**Volume per atom, formation energy and density for a set of crystals of space group P3m1**

Listed below are 9 crystals of space group P3m1 together with their volume per atom, formation energy and density, as calculated in VASP at the rev-vdW-DF2 level. Unlike the other columns, the mean atomic mass is fixed by the formula and was not computed.

| crystal | volume per atom (Å³) | mean atomic mass (u) | formation energy (eV/atom) | density (g/cm³) |
|---|---|---|---|---|
| Hf2SnTeS5 | 23.527 | 84.84 | −1.16 | 5.988 |
| TiW3Se3S5 | 19.168 | 83.05 | −0.89 | 7.195 |
| NiH2O2 | 8.101 | 18.54 | −0.67 | 3.801 |
| WPbSe2S2 | 22.467 | 102.18 | −0.12 | 7.552 |
| SiSn4C3 | 18.023 | 67.37 | 0.91 | 6.207 |
| Al3Ga3Sb2N4 | 15.723 | 49.14 | −0.72 | 5.190 |
| TaWMo2S8 | 18.233 | 67.76 | −1.05 | 6.171 |
| PdTeSe | 22.160 | 104.33 | −0.32 | 7.818 |
| Re4Te7S | 24.557 | 139.17 | 0.17 | 9.411 |

The largest volume per atom in the table belongs to Re4Te7S, at 24.557 Å³, and the smallest to NiH2O2, at 8.101 Å³. The mean atomic mass and the volume per atom tend to rise together: a higher mean atomic mass mostly goes with a larger volume per atom. The trend does not hold for PdTeSe and Hf2SnTeS5. Although the mean atomic mass of PdTeSe is higher (104.33 u against 84.84 u), its volume per atom of 22.160 Å³ is smaller than the 23.527 Å³ of Hf2SnTeS5.